In this exercise we work with 6 crystals of space group P2_13, whose mean nearest-neighbour distance and density were computed at the PW91 level in SIESTA 5.4.2. The mean atomic mass is not a calculated result: it follows directly from the formula.

| crystal | mean atomic mass (u) | mean nearest-neighbour distance (Å) | density (g/cm³) |
|---|---|---|---|
| OsSi | 109.2 | 2.3936 | 13.05 |
| NiSi | 43.4 | 2.3789 | 6.19 |
| PdSi | 67.3 | 2.5935 | 7.57 |
| CoGe | 65.8 | 2.3898 | 8.66 |
| CoSi | 43.5 | 2.3249 | 6.58 |
| RuSi | 64.6 | 2.4043 | 7.97 |

At the top of the range stands PdSi, with a mean nearest-neighbour distance of 2.5935 Å. At the bottom stands CoSi, with 2.3249 Å. Next, set mean nearest-neighbour distance against mean atomic mass. On the whole, the crystals with a larger mean nearest-neighbour distance are those with a higher mean atomic mass. NiSi runs against this trend. Its mean nearest-neighbour distance is larger than that of CoSi (2.3789 Å against 2.3249 Å), yet its mean atomic mass is lower (43.4 u against 43.5 u). For OsSi the mean nearest-neighbour distance is 2.3936 Å, for RuSi it is 2.4043 Å, nearly equal. Their mean atomic mass, however, is 109.2 u and 64.6 u respectively.